## Computed density and effective electron mass for crystals of 5 elements

The density and effective electron mass in this table came from r2SCAN calculations run in VASP 6.6.1, one for each of the 11 crystals of 5 elements.

| crystal | structure | density (g/cm³) | electron mass (mₑ) |
|---|---|---|---|
| Na2InH4O4F | P4/nmm | 2.8 | 0.538 |
| NaCaYCu2S4 | P-42m | 3.2 | 0.362 |
| Cs2GeSnBr2Cl4 | I4/mmm | 3.8 | 0.120 |
| NaCdCO3F | P-6m2 | 3.9 | 0.453 |
| Mg2GaAgSe2S2 | Pmn2_1 | 3.9 | 0.207 |
| Ba2Ca2BiSbS | I4mm | 4.7 | 0.238 |
| AlGaIn4Sb2P4 | Cm | 4.8 | 0.075 |
| Ba4Ge2Te3Se4S | Pm | 5.0 | 0.490 |
| AlCdAgHgTe4 | I-4 | 6.0 | 0.088 |
| BaSrHfTiO6 | Cm | 6.9 | 0.692 |
| Au2HgSnSe3S | Cm | 7.5 | 0.332 |

Here density did not follow effective electron mass in either direction in any clear way. The largest effective electron mass in the table belonged to BaSrHfTiO6 (0.692 mₑ), and the smallest effective electron mass belonged to AlGaIn4Sb2P4 (0.075 mₑ). Among the 3 crystals that contain oxygen, the average effective electron mass was 0.561 mₑ, against 0.239 mₑ among all the others.